For this screening we calculated the formation energies of 9 crystals of space group P4/mmm using PBEsol as implemented in GPAW, and the results are collected in the table. One column, the mean atomic mass, is simply worked out from the formula rather than calculated.

```
crystal,formation energy (eV/atom),mean atomic mass (u)
CdHgTeS,-0.19,118.2
Hf2VNi,-0.16,116.7
Cs2HgGeBr6,-1.23,101.8
Ba2TiSnSe6,-1.13,91.5
InCu2Sn,0.16,90.2
Li3TlTe2Se,-0.54,79.9
ScNbGa2,-0.44,69.3
Cs2GeSnCl6,-1.45,67.0
Al5Ag3,-0.01,57.3
```

Sorting by formation energy leaves the mean atomic mass without a clear pattern. The highest formation energy belongs to InCu2Sn and the lowest formation energy to Cs2GeSnCl6, with 0.16 eV/atom and −1.45 eV/atom respectively.